This table lists the ionisation energy, electron affinity, surface energy and mean nearest-neighbour distance of 15 films with (100) faces. All values were calculated with PBEsol in VASP.

```
crystal,crystal structure,film,ionisation energy (eV),electron affinity (eV),surface energy (J/m²),mean nearest-neighbour distance (Å)
SiO2(100),P2_1,13.1 Å,6.47,4.859,1.859,1.59
AlGaO3(100),C2/m,11.8 Å,7.18,3.932,0.560,1.81
MgGeN2(100),Pna2_1,8.2 Å,4.91,3.537,1.748,1.85
MgGeO3(100),C2/m,10.7 Å,6.61,4.585,0.914,1.87
ZrGeO4(100),Cmmm,13.1 Å,7.77,6.633,0.890,1.91
Ga2InN3(100),Cmc2_1,9.9 Å,6.12,4.877,1.746,1.93
SnO2(100),P4_2/mnm,4.8 Å,8.06,6.250,1.278,2.02
Cd2HgF6(100),Immm,7.7 Å,7.42,5.358,0.511,2.30
Cu2GeSe3(100),Imm2,4.0 Å,4.78,4.215,0.350,2.32
Al4InAs2P3(100),Imm2,4.0 Å,5.56,3.804,0.694,2.34
In2BSb3(100),Imm2,4.2 Å,4.76,3.941,0.392,2.41
Zn2HgTe2Se(100),Imm2,4.3 Å,5.34,3.803,0.232,2.51
GaIn2As3(100),I-4m2,8.4 Å,4.87,4.050,0.567,2.54
SnPb4Se5(100),I4/mmm,8.6 Å,4.48,3.753,0.351,2.84
CdPb3Te4(100),C2/m,14.6 Å,4.19,3.383,0.409,2.98
```

Across the table, a higher ionisation energy tends to go with a larger electron affinity. Al4InAs2P3(100) and Cu2GeSe3(100) go against this tendency. Al4InAs2P3(100) has the higher ionisation energy of the two (5.56 eV against 4.78 eV), yet its electron affinity (3.804 eV) is smaller than that of Cu2GeSe3(100) (4.215 eV).

AlGaO3(100) and Ga2InN3(100) also go against the tendency. The ionisation energy of AlGaO3(100) is 7.18 eV and that of Ga2InN3(100) is 6.12 eV, while their electron affinities are 3.932 eV and 4.877 eV, so the electron affinity of AlGaO3(100) is smaller. The electron affinity ranges from 3.383 eV for CdPb3Te4(100) to 6.633 eV for ZrGeO4(100).